Calculated values of the maximum atomic spin moments are presented for 18 crystals of space group P2_1. The calculations were carried out with VASP 6.6.1 at the PBE level. Unlike the other columns, the mean atomic mass is determined by the formula and not by calculation.

| crystal | max. spin moment of an atom (μB) | mean atomic mass (u) |
|---|---|---|
| CoGe3As3 | 0.0 | 71.7 |
| MnCoSi11Ge | 0.0 | 35.4 |
| CrCoSi2 | 0.5 | 41.8 |
| CoRuSn2 | 0.9 | 99.4 |
| VP2O7 | 1.0 | 22.5 |
| Fe2SiGe | 1.1 | 53.1 |
| Mn2AlP | 1.3 | 42.0 |
| Cr3Ni3B2 | 1.6 | 44.2 |
| GaFe2Sb | 1.8 | 75.8 |
| FeMoGe2 | 1.9 | 74.3 |
| CrAlCuSb | 1.9 | 66.1 |
| MnFeGe2 | 2.1 | 64.0 |
| Mn2AlAs | 2.2 | 52.9 |
| CrAlFeSb | 2.2 | 64.1 |
| CrAlCoSb | 2.2 | 64.9 |
| Fe2BSb | 2.3 | 61.1 |
| Mn2AlSb | 2.4 | 64.7 |
| CrCoSi6P6 | 2.6 | 33.2 |

Comparison of the mean atomic mass with the maximum atomic spin moment reveals no consistent trend across these crystals. The mean atomic mass of Fe2SiGe (53.1 u) is very close to that of Mn2AlAs (52.9 u), whereas their maximum atomic spin moments are distinctly different, at 1.1 μB and 2.2 μB respectively.